**Crystals that contain molybdenum: Fermi velocity and formation energy**

What follows is a table of 9 crystals that contain molybdenum. The Fermi velocity and formation energy in it were calculated at the LDA level with GPAW 26.7.0. Only the mean atomic mass is not a result of the calculations, since it is just the formula weight divided by the number of atoms.

| crystal | mean atomic mass (u) | mean Fermi velocity (×10⁵ m/s) | formation energy (eV/atom) |
|---|---|---|---|
| AgMo3 (Cu3Au type) | 99 | 6.42 | 0.3513 |
| TaRuWMo (F-43m) | 140 | 4.15 | −0.0812 |
| PtMo (Pmma) | 146 | 3.76 | −0.3652 |
| RuMoSi (half-Heusler) | 75 | 3.75 | −0.2381 |
| TaAgIrMo (Pmm2) | 144 | 3.66 | 0.0045 |
| HfMoAsC (P3m1) | 90 | 3.35 | −0.3814 |
| HfMoC2 (P-3m1) | 75 | 3.30 | −0.1376 |
| WMoGe (P3m1) | 117 | 3.12 | 0.2629 |
| CoNiIrMo (Pmmm) | 101 | 2.45 | −0.1203 |

Of all the entries, HfMoAsC has the lowest formation energy (−0.3814 eV/atom), while AgMo3 has the highest (0.3513 eV/atom). If you compare the formation energy column with the mean atomic mass column, there is no clear pattern between them in this set.